Table of maximum shift of a host atom, defect formation energy and outward shift of the neighbours for zinc vacancies

This table covers 16 zinc vacancies. It gives their maximum shift of a host atom, defect formation energy and outward shift of the neighbours, calculated with r2SCAN. The program was VASP 6.6.1.

| crystal | crystal structure | defect | max. shift of a host atom (Å) | defect formation energy (eV) | mean outward shift of neighbours (Å) |
|---|---|---|---|---|---|
| ZnO | rock salt | Zn vacancy, cell of 31 atoms | 0.150 | 4.38 | 0.150 |
| Mg3ZnO4 | Pm-3m | Zn vacancy, cell of 31 atoms | 0.135 | 4.32 | 0.135 |
| Zn2Ni3O8 | P6_3mc | Zn vacancy (6-fold site), cell of 25 atoms | 0.079 | 6.22 | 0.068 |
| ZnGa2O4 | spinel | Zn vacancy, cell of 27 atoms | 0.123 | 6.92 | 0.113 |
| ZnS | P6_3mc | Zn vacancy (site 2 of 4), cell of 47 atoms | 0.090 | 2.67 | -0.048 |
| Zn3Cd3SeS5 | Cm | Zn vacancy (site 1 of 3), cell of 23 atoms | 0.366 | 3.98 | 0.062 |
| Ba2ZnMoO6 | Fm-3m | Zn vacancy, cell of 39 atoms | 0.061 | 6.50 | 0.058 |
| ZnAl2S4 | spinel | Zn vacancy, cell of 27 atoms | 0.033 | 4.25 | 0.031 |
| Zn5TeSeS3 | Imm2 | Zn vacancy (site 2 of 5), cell of 29 atoms | 0.568 | 2.31 | -0.295 |
| ScZn | CsCl type | Zn vacancy, cell of 31 atoms | 0.058 | 0.91 | -0.058 |
| ZnCr2Se4 | spinel | Zn vacancy, cell of 27 atoms | 0.071 | 2.35 | -0.036 |
| Mg3Zn5S8 | Pm | Zn vacancy (site 5 of 5), cell of 31 atoms | 0.204 | 4.62 | 0.097 |
| Zn3SiGe2N6 | C2/m | Zn vacancy (site 1 of 2), cell of 35 atoms | 0.167 | 2.40 | 0.070 |
| MgZn2O3 | P3m1 | Zn vacancy (site 2 of 4), cell of 35 atoms | 0.315 | 6.18 | 0.287 |
| ZnTe | zinc blende | Zn vacancy, cell of 31 atoms | 0.151 | 1.27 | -0.151 |
| Zn2TeS | R3m | Zn vacancy (next to 3 S and 1 Te), cell of 27 atoms | 0.243 | 2.37 | 0.055 |

The outward shift of the neighbours ranges from -0.295 Å for the Zn vacancy in Zn5TeSeS3 to 0.287 Å for the Zn vacancy in MgZn2O3. The outward shift of the neighbours and the defect formation energy tend to rise together. A larger outward shift of the neighbours usually comes with a higher defect formation energy.

An exception: the Zn vacancy in Mg3ZnO4 has a larger outward shift of the neighbours than the Zn vacancy in Ba2ZnMoO6 (0.135 Å against 0.058 Å). Its defect formation energy is lower all the same (4.32 eV against 6.50 eV). Split the table. The 3 crystals that contain tellurium average -0.130 Å in outward shift of the neighbours. The others average 0.071 Å. We treat neutral defects only. The reference for exchanged atoms is the pure elements.